### Mean nearest-neighbour distance, density and formation energy across a set of crystals that contain bismuth

Using GPAW at the PBEsol level, we computed the mean nearest-neighbour distance, density and formation energy of 10 crystals that contain bismuth. The table collects these results. The column with the mean atomic mass comes straight from the formula, not from the calculations.

| crystal | mean nearest-neighbour distance (Å) | density (g/cm³) | formation energy (eV/atom) | mean atomic mass (u) |
|---|---|---|---|---|
| In4B4Bi5As3 (Pmm2) | 2.39 | 7.4 | 0.46 | 110.76 |
| MgTiBi2O6 (R-3) | 2.06 | 7.9 | -2.11 | 58.61 |
| AuBi3 (Fm-3m) | 3.27 | 12.7 | 0.16 | 205.98 |
| Ba2BiPO6 (Fm-3m) | 2.04 | 7.5 | -2.21 | 61.06 |
| Mg2BiCl (R3m) | 2.65 | 4.6 | -0.59 | 73.26 |
| AgBiPI (R3m) | 2.80 | 7.6 | -0.09 | 118.68 |
| AlFeBi2O6 (R3) | 2.00 | 8.4 | -1.67 | 59.68 |
| BaCaGa2Bi2 (P2/m) | 2.88 | 6.7 | -0.55 | 122.47 |
| AlBiSb2 (P-4m2) | 2.76 | 5.7 | 0.16 | 119.87 |
| Bi3Sb5 (R3m) | 2.96 | 8.1 | 0.00 | 154.47 |

Of the crystals in the table, AuBi3 has the largest mean nearest-neighbour distance, 3.27 Å, and AlFeBi2O6 has the smallest, 2.00 Å. In most cases, the crystal with the larger mean nearest-neighbour distance also has the higher mean atomic mass. Compare MgTiBi2O6 with Ba2BiPO6. Although MgTiBi2O6 has the larger mean nearest-neighbour distance of the two (2.06 Å against 2.04 Å), its mean atomic mass of 58.61 u is lower than the 61.06 u of Ba2BiPO6.